Results for crystals that contain zirconium: minimum direct gap, density, mean nearest-neighbour distance and formation energy

The table below lists minimum direct gap, density, mean nearest-neighbour distance and formation energy for 10 crystals that contain zirconium, all calculated with PBE in the unnamed plane-wave code.

| crystal | structure | minimum direct gap (eV) | density (g/cm³) | mean nearest-neighbour distance (Å) | formation energy (eV/atom) |
|---|---|---|---|---|---|
| ZrHfSi2O8 | Pm | 4.298 | 5.661 | 1.75 | -2.93 |
| ZrSiO4 | Cmmm | 1.423 | 4.815 | 1.87 | -2.80 |
| ZrHfO4 | Pmn2_1 | 3.752 | 7.125 | 2.11 | -3.41 |
| Sr2ZrTiO6 | P4mm | 2.359 | 5.039 | 2.11 | -3.17 |
| Zr2GeO6 | Immm | 1.012 | 6.088 | 2.14 | -2.49 |
| CaZr2PbO6 | Cmmm | 3.045 | 6.243 | 2.20 | -2.83 |
| MgZrSeC | P3m1 | 1.183 | 3.841 | 2.22 | -0.23 |
| Sr3ZrSn2O9 | P-3m1 | 3.086 | 5.789 | 2.22 | -2.53 |
| ZrHfTi2S8 | Amm2 | 0.294 | 4.403 | 2.48 | -1.13 |
| Zr4SeS7 | R3m | 0.386 | 3.797 | 2.58 | -1.53 |

If you compare crystals two at a time, the one with the higher formation energy mostly has the lower density. Look at Zr2GeO6 and Sr2ZrTiO6 to see that the rule is not strict: Zr2GeO6 has a higher formation energy (-2.49 eV/atom against -3.17 eV/atom), but a higher density (6.088 g/cm³ against 5.039 g/cm³). ZrSiO4 and CaZr2PbO6 have nearly the same formation energy (-2.80 eV/atom and -2.83 eV/atom), but clearly different densities: 4.815 g/cm³ against 6.243 g/cm³.